Point defects in crystals that contain oxygen and their substitution energy, distance to the site's neighbours and change in volume per atom

The unnamed code was used with PBEsol for all entries. The table holds substitution energy, distance to the site's neighbours and change in volume per atom. It covers 9 point defects in crystals that contain oxygen.

```
crystal     crystal structure                      defect  substitution energy (eV)  mean distance to neighbours (Å)  change in volume (%)
Ba3In2O5F2             I4/mmm  Ti-doped, cell of 24 atoms                      -3.6                             1.94                 -0.71
BaNiO2                   Cmcm  Ga-doped, cell of 32 atoms                      -0.3                             1.94                  0.68
BaSrTi2O6                 R3m   V-doped, cell of 40 atoms                       2.3                             1.93                 -1.25
BaSrZr2O6               I-42m  Nb-doped, cell of 40 atoms                       2.6                             2.03                 -0.71
Na7Al3O8                  P-1  Ga-doped, cell of 36 atoms                       2.7                             1.86                  0.67
SrTiO3                 I4/mcm   H-doped, cell of 40 atoms                       4.0                             2.04                  0.26
ZrSiO4                 I4_1/a  Ga-doped, cell of 60 atoms                       4.8                             1.84                  1.04
Sr3Ti2O7               I4/mmm  Se-doped, cell of 48 atoms                       5.3                             2.40                  3.64
TiO2                     Pnma  As-doped, cell of 24 atoms                       6.8                             2.49                  5.10
```

Among these crystals, As-doped TiO2 has the highest substitution energy. Ti-doped Ba3In2O5F2 has the lowest one. The substitution energy and the change in volume per atom tend to rise together. A higher substitution energy usually comes with a larger change in volume per atom. Some crystals may not follow. An exception is Nb-doped BaSrZr2O6 compared with Ga-doped BaNiO2. Its substitution energy is higher: 2.6 eV versus -0.3 eV. Its change in volume per atom is smaller: -0.71 % versus 0.68 %. 4 of the crystals contain barium. Their mean substitution energy is 0.2 eV. For the others it is 4.7 eV. Two conventions apply. The defects are neutral. Atoms are exchanged with the pure elements.